**Crystals of space group I-42d: band gaps**

The table lists the band gaps of 15 crystals of space group I-42d, calculated with SCAN in VASP 6.6.1. Before the calculations, each structure was relaxed using PBEsol. Unlike the other columns, the mean atomic mass is fixed by the formula alone.

| crystal | band gap (eV) | mean atomic mass (u) |
|---|---|---|
| NaPN2 | 5.2 | 20.5 |
| LiPN2 | 4.3 | 16.5 |
| MgSiN2 | 4.0 | 20.1 |
| ZnBeO2 | 3.3 | 26.6 |
| La2PbS4 | 2.5 | 87.6 |
| AlCuS2 | 2.3 | 38.7 |
| ScInN2 | 2.2 | 46.9 |
| CuPN2 | 2.1 | 30.6 |
| In2AsP | 0.5 | 83.9 |
| GaCuSe2 | 0.4 | 72.8 |
| GaAgO2 | 0.2 | 52.4 |
| La4Sn2Pb | 0.0 | 142.9 |
| In2AsN | 0.0 | 79.6 |
| In2SbAs | 0.0 | 106.6 |
| InCuSe2 | 0.0 | 84.1 |

The mean atomic mass and the band gap tend to move in opposite directions: a higher mean atomic mass usually comes with a smaller band gap. La2PbS4 and GaAgO2 run counter to this tendency. The mean atomic mass of La2PbS4 (87.6 u) exceeds that of GaAgO2 (52.4 u), whereas the band gap of La2PbS4 (2.5 eV) is larger than that of GaAgO2 (0.2 eV).